For 7 films with (010) faces I computed mean nearest-neighbour distance and surface energy at the MACE-MPA-0 level in MACE. The table gives the values.

| crystal | crystal structure | film | mean nearest-neighbour distance (Å) | surface energy (J/m²) |
|---|---|---|---|---|
| NbW2Mo3(010) | Amm2 | 9.0 Å | 2.71 | 2.955 |
| WMo4(010) | Fmmm | 6.7 Å | 2.70 | 2.906 |
| PtIr(010) | Pmmn | 5.8 Å | 2.68 | 2.342 |
| Sc2AlN3(010) | Immm | 4.5 Å | 2.07 | 0.903 |
| TiO2(010) | Pbca | 9.2 Å | 1.84 | 0.741 |
| Mg6Se5S(010) | C2/m | 17.2 Å | 2.65 | 0.546 |
| SrS3(010) | Aea2 | 16.1 Å | 2.31 | 0.249 |

I find the largest mean nearest-neighbour distance for NbW2Mo3(010) (2.71 Å) and the smallest for TiO2(010) (1.84 Å). Sorting by surface energy shows a tendency: the crystals with a higher surface energy mostly have a larger mean nearest-neighbour distance. This does not hold for Sc2AlN3(010) and Mg6Se5S(010). Although Sc2AlN3(010) has the higher surface energy (0.903 J/m² against 0.546 J/m²), its mean nearest-neighbour distance of 2.07 Å is smaller than that of Mg6Se5S(010), 2.65 Å.